The table that follows gathers 14 crystals of space group R-3m together with their formation energy, density of states near the Fermi level and volume per atom. The values are not measured but calculated, with optB88-vdW as implemented in CP2K. The column of mean atomic masses stands apart from the others: its values follow from the composition alone.

```json
[
  {"crystal": "Ta4W3", "formation energy (eV/atom)": 0.301, "DOS within 0.2 eV of the Fermi level (states/eV per atom)": 0.901, "mean atomic mass (u)": 182.2, "volume per atom (Å³)": 17.710},
  {"crystal": "HgPbTe2", "formation energy (eV/atom)": -0.267, "DOS within 0.2 eV of the Fermi level (states/eV per atom)": 0.370, "mean atomic mass (u)": 165.7, "volume per atom (Å³)": 33.093},
  {"crystal": "Ta3Mo2", "formation energy (eV/atom)": -0.181, "DOS within 0.2 eV of the Fermi level (states/eV per atom)": 0.714, "mean atomic mass (u)": 146.9, "volume per atom (Å³)": 17.107},
  {"crystal": "W3Mo4", "formation energy (eV/atom)": 0.378, "DOS within 0.2 eV of the Fermi level (states/eV per atom)": 0.798, "mean atomic mass (u)": 133.6, "volume per atom (Å³)": 16.366},
  {"crystal": "NaPb", "formation energy (eV/atom)": -0.124, "DOS within 0.2 eV of the Fermi level (states/eV per atom)": 0.627, "mean atomic mass (u)": 115.1, "volume per atom (Å³)": 30.441},
  {"crystal": "Y4Te3", "formation energy (eV/atom)": -1.214, "DOS within 0.2 eV of the Fermi level (states/eV per atom)": 0.663, "mean atomic mass (u)": 105.5, "volume per atom (Å³)": 30.609},
  {"crystal": "Y2TeSe", "formation energy (eV/atom)": -1.643, "DOS within 0.2 eV of the Fermi level (states/eV per atom)": 0.434, "mean atomic mass (u)": 96.1, "volume per atom (Å³)": 26.750},
  {"crystal": "Sc2TeSe", "formation energy (eV/atom)": -1.466, "DOS within 0.2 eV of the Fermi level (states/eV per atom)": 0.599, "mean atomic mass (u)": 74.1, "volume per atom (Å³)": 23.069},
  {"crystal": "SiSn", "formation energy (eV/atom)": 0.264, "DOS within 0.2 eV of the Fermi level (states/eV per atom)": 0.171, "mean atomic mass (u)": 73.4, "volume per atom (Å³)": 28.191},
  {"crystal": "TiMo", "formation energy (eV/atom)": 0.130, "DOS within 0.2 eV of the Fermi level (states/eV per atom)": 1.231, "mean atomic mass (u)": 71.9, "volume per atom (Å³)": 16.215},
  {"crystal": "Ti3Mo2", "formation energy (eV/atom)": -0.146, "DOS within 0.2 eV of the Fermi level (states/eV per atom)": 1.327, "mean atomic mass (u)": 67.1, "volume per atom (Å³)": 16.218},
  {"crystal": "LiIn", "formation energy (eV/atom)": -0.188, "DOS within 0.2 eV of the Fermi level (states/eV per atom)": 0.513, "mean atomic mass (u)": 60.9, "volume per atom (Å³)": 22.118},
  {"crystal": "NbInS4", "formation energy (eV/atom)": -0.747, "DOS within 0.2 eV of the Fermi level (states/eV per atom)": 0.449, "mean atomic mass (u)": 56.0, "volume per atom (Å³)": 20.726},
  {"crystal": "NbGaS4", "formation energy (eV/atom)": -0.654, "DOS within 0.2 eV of the Fermi level (states/eV per atom)": 0.350, "mean atomic mass (u)": 48.5, "volume per atom (Å³)": 19.662}
]
```

The density of states near the Fermi level ranges from 0.171 states/eV per atom for SiSn to 1.327 states/eV per atom for Ti3Mo2. Looking down the table, I see that the crystals with a larger volume per atom mostly show a lower density of states near the Fermi level. Consider Y4Te3 and NbGaS4. The volume per atom is 30.609 Å³ for Y4Te3 and 19.662 Å³ for NbGaS4, so Y4Te3 has the larger volume per atom. Its density of states near the Fermi level, however, is higher: 0.663 states/eV per atom, as against 0.350 states/eV per atom. The 4 crystals that contain molybdenum have a mean density of states near the Fermi level of 1.018 states/eV per atom, the others one of 0.508 states/eV per atom. The volume per atom hardly distinguishes W3Mo4 from Ti3Mo2, being 16.366 Å³ and 16.218 Å³ respectively. Their density of states near the Fermi level does: 0.798 states/eV per atom for W3Mo4, 1.327 states/eV per atom for Ti3Mo2.